# Density of states near the Fermi level and net spin moment per atom of crystals of three elements

For 13 crystals of three elements, the table reports the density of states near the Fermi level and net spin moment per atom, computed at the LDA (VWN) level in FLEUR MaX-R8.1. Before the present calculations, each structure was relaxed with PBE.

| crystal | structure | DOS within 0.2 eV of the Fermi level (states/eV per atom) | net moment per atom (μB) |
|---|---|---|---|
| NbVMn | Imma | 1.2 | 0.0 |
| Ti2MnFe | P4/mmm | 0.8 | 0.1 |
| Al3Co2Ni | P-3m1 | 0.7 | 0.1 |
| TiCo4W | F-43m | 1.7 | 0.1 |
| YFe2B2 | I4/mmm | 0.8 | 0.2 |
| NbVO4 | Cmmm | 0.6 | 0.3 |
| CoNi2Cu3 | Pmmm | 0.9 | 0.4 |
| CoNiCu2 | Cmmm | 1.3 | 0.5 |
| Co2CuPd | P4mm | 0.9 | 0.9 |
| Fe2CoCu | P2/m | 1.0 | 1.6 |
| Mn4Zn3Au | P4/mmm | 0.7 | 1.7 |
| Fe3Co2Pt | P4/mmm | 0.8 | 2.0 |
| Fe4Co3Ni | Im-3m | 1.2 | 2.1 |

Of the crystals listed, TiCo4W has the highest density of states near the Fermi level (1.7 states/eV per atom) and NbVO4 the lowest (0.6 states/eV per atom). These data do not suggest a clear dependence of the density of states near the Fermi level on the net spin moment per atom.